### Single layers: net spin moment per atom and density of states near the Fermi level from calculation

We calculated the net spin moment per atom and density of states near the Fermi level of 12 single layers using PBE as implemented in GPAW. The table below collects the values. The structures used here had first been relaxed with PBEsol.

| crystal | net moment per atom (μB) | DOS within 0.2 eV of the Fermi level (states/eV per atom) |
|---|---|---|
| TiVS4 | 0.07 | 0.6 |
| V2SeS3 | 0.08 | 0.7 |
| TiTaS4 | 0.11 | 0.6 |
| VSbSe4 | 0.12 | 0.6 |
| CoBi2Te4 | 0.14 | 0.4 |
| ZrVS4 | 0.17 | 0.5 |
| HfVS4 | 0.17 | 0.4 |
| HfVTe2Se2 | 0.24 | 0.5 |
| CrWSn2Te6 | 0.27 | 0.8 |
| CrWGe2Te6 | 0.51 | 0.5 |
| MoGeTe3 | 0.51 | 0.5 |
| MnFeTe2 | 0.94 | 0.6 |

The largest net spin moment per atom belonged to MnFeTe2 (0.94 μB), the smallest to TiVS4 (0.07 μB). In this table, the density of states near the Fermi level and the net spin moment per atom showed no clear relation to each other. The mean net spin moment per atom was 0.43 μB for the 6 crystals that contain tellurium and 0.12 μB for the remainder.